# Computed work function, density of states near the Fermi level and surface energy of films with (001) faces

Each row is one of 13 films with (001) faces. The columns hold work function, density of states near the Fermi level and surface energy. The values come from PBEsol calculations run in Quantum ESPRESSO 7.5.

```
crystal        crystal structure    film  work function (eV)  DOS within 0.2 eV of the Fermi level (states/eV per atom)  surface energy (J/m²)
Pt(001)                      fcc  13.7 Å                5.79                                                       1.89                    2.3
Zr2Ag(001)                I4/mmm  11.9 Å                3.84                                                       1.36                    2.5
BaSi(001)                   Cmcm   6.1 Å                2.68                                                       1.10                    0.7
HfMoSi(001)                 Pnma   4.1 Å                4.40                                                       0.90                    2.7
TiSi(001)                   Pnma   9.9 Å                4.14                                                       0.84                    2.7
Mg4Ni3(001)                 C2/m   5.3 Å                4.07                                                       0.78                    1.3
In(001)                   I4/mmm   4.5 Å                4.07                                                       0.70                    0.6
RuO2(001)                   Pa-3   7.2 Å                5.05                                                       0.52                    1.8
RhGe(001)                   Pnma   6.5 Å                4.69                                                       0.50                    1.8
TiTa2Si6(001)               C222  19.7 Å                4.20                                                       0.49                    2.7
BaPtSi(001)                P2_13   6.6 Å                3.19                                                       0.46                    1.1
In2AuSb2(001)               P2/c   5.7 Å                3.98                                                       0.45                    0.4
Hf3C2N(001)                 Immm  19.4 Å                3.81                                                       0.26                    4.2
```

The density of states near the Fermi level ranges from 0.26 states/eV per atom for Hf3C2N(001) to 1.89 states/eV per atom for Pt(001). Sorting by density of states near the Fermi level gives no clear order in work function.